# Calculated shear modulus, minimum direct gap and heat capacity at 300 K of crystals of space group I-42m

This table contains the shear modulus, minimum direct gap and heat capacity at 300 K of 9 crystals of space group I-42m. All values were obtained from calculations with PBEsol in VASP.

```json
[
  {"crystal": "Ga4SbAs3", "shear modulus (GPa)": 39.42, "minimum direct gap (eV)": 0.172, "isobaric heat capacity at 300 K (J/(K·mol of atoms))": 23.5},
  {"crystal": "ZrHf3O8", "shear modulus (GPa)": 76.11, "minimum direct gap (eV)": 4.362, "isobaric heat capacity at 300 K (J/(K·mol of atoms))": 19.4},
  {"crystal": "Ga3InP4", "shear modulus (GPa)": 46.48, "minimum direct gap (eV)": 1.329, "isobaric heat capacity at 300 K (J/(K·mol of atoms))": 22.1},
  {"crystal": "Al3InP4", "shear modulus (GPa)": 41.98, "minimum direct gap (eV)": 1.603, "isobaric heat capacity at 300 K (J/(K·mol of atoms))": 21.2},
  {"crystal": "Al3GaSb4", "shear modulus (GPa)": 29.30, "minimum direct gap (eV)": 0.935, "isobaric heat capacity at 300 K (J/(K·mol of atoms))": 23.1},
  {"crystal": "GaAl3N4", "shear modulus (GPa)": 115.66, "minimum direct gap (eV)": 3.287, "isobaric heat capacity at 300 K (J/(K·mol of atoms))": 15.9},
  {"crystal": "AlIn3As4", "shear modulus (GPa)": 29.50, "minimum direct gap (eV)": 0.159, "isobaric heat capacity at 300 K (J/(K·mol of atoms))": 23.4},
  {"crystal": "AlIn3P4", "shear modulus (GPa)": 35.28, "minimum direct gap (eV)": 1.155, "isobaric heat capacity at 300 K (J/(K·mol of atoms))": 22.2},
  {"crystal": "AlGa2InP4", "shear modulus (GPa)": 44.83, "minimum direct gap (eV)": 1.484, "isobaric heat capacity at 300 K (J/(K·mol of atoms))": 21.8}
]
```

A tendency can be observed for the minimum direct gap to be larger in crystals whose shear modulus is higher, though not without exceptions. Compared with Al3InP4, Ga3InP4 has the higher shear modulus (46.48 GPa against 41.98 GPa) and nevertheless the smaller minimum direct gap (1.329 eV against 1.603 eV), contrary to the tendency. The mean shear modulus is 39.61 GPa for the 5 crystals that contain indium and 65.12 GPa for those that do not. Of the crystals in the table, GaAl3N4 has the highest shear modulus (115.66 GPa) and Al3GaSb4 the lowest (29.30 GPa).